The following table contains calculated values: the band gap and net spin moment per atom of 7 crystals of space group R-3, obtained with PBE in CP2K 2026.2. Of the quantities listed, only the mean atomic mass is obtained from the formula rather than from the calculations.

```
crystal    band gap (eV)  net moment per atom (μB)  mean atomic mass (u)
La2MgMoO6          0.000                     0.200                    49
La2ZnMoO6          0.000                     0.200                    54
TiFeO3             0.000                     0.800                    30
CaLi3MnN3          1.065                     0.000                    20
TiNiO3             1.196                     0.400                    31
HfNiO3             1.557                     0.400                    57
Li3CuF6            2.179                     0.200                    20
```

No clear connection between the mean atomic mass and the band gap can be seen among these crystals.